**Calculated band gap, density and volume per atom of crystals that contain lithium**

For 9 crystals that contain lithium, the band gap, density and volume per atom were calculated with TPSS, using VASP 6.6.1. The values are given in the table below. It should be noted that the mean atomic mass is taken from the formula rather than from the calculations.

| crystal | mean atomic mass (u) | band gap (eV) | density (g/cm³) | volume per atom (Å³) |
|---|---|---|---|---|
| LiZnN (half-Heusler) | 29 | 0.543 | 4.89 | 9.780 |
| LiInO2 (I4_1/amd) | 38 | 1.967 | 5.81 | 10.992 |
| LiGaAgPt (F-43m) | 95 | 0.000 | 10.42 | 15.129 |
| LiZnP (half-Heusler) | 34 | 1.277 | 3.66 | 15.600 |
| LiZnAs (half-Heusler) | 49 | 0.764 | 4.70 | 17.337 |
| Li6I3N (P-3m1) | 44 | 2.151 | 3.62 | 19.990 |
| LiZnSb (half-Heusler) | 65 | 0.852 | 5.04 | 21.323 |
| LiBi (NiAs type) | 108 | 0.000 | 7.79 | 23.020 |
| LiBi (R-3m) | 108 | 0.000 | 7.57 | 23.688 |

Of the crystals listed, LiGaAgPt has the highest density, at 10.42 g/cm³, and Li6I3N the lowest, at 3.62 g/cm³. For most entries, a larger band gap is accompanied by a lower density. LiInO2 and LiZnAs run against this tendency. Although LiInO2 has the larger band gap (1.967 eV, compared with 0.764 eV for LiZnAs), its density of 5.81 g/cm³ is higher than the 4.70 g/cm³ of LiZnAs. Along LiZnN 4.89 g/cm³, LiZnP 3.66 g/cm³, LiZnAs 4.70 g/cm³, LiZnSb 5.04 g/cm³, where only one element moves down its group, the density does not follow a single direction.